We look at 6 crystals that contain nitrogen. The table gives their Fermi velocities. The values were calculated in FLEUR with PW91. The structures used here come from an earlier relaxation with PBE. The mean atomic mass is not a calculated result. It follows from the formula.

```
crystal  structure  mean atomic mass (u)  mean Fermi velocity (×10⁵ m/s)
NbN      rock salt                 53.46                            8.35
MoN        WC type                 54.98                            6.12
TaWN          P3m1                126.27                            6.01
TiWN2         R-3m                 64.93                            5.80
In2SbN       P-4m2                 91.35                            5.25
HfWN2        P-3m1                 97.59                            4.17
```

Of all the crystals, NbN has the highest Fermi velocity. It is 8.35 ×10⁵ m/s. At the other end stands HfWN2, with 4.17 ×10⁵ m/s. Crystals with a higher Fermi velocity mostly have a lower mean atomic mass.

TaWN has a higher Fermi velocity than In2SbN (6.01 ×10⁵ m/s against 5.25 ×10⁵ m/s). Yet its mean atomic mass is higher: 126.27 u against 91.35 u. MoN and TaWN are almost alike in Fermi velocity, with 6.12 ×10⁵ m/s and 6.01 ×10⁵ m/s. In mean atomic mass they are clearly apart, with 54.98 u and 126.27 u.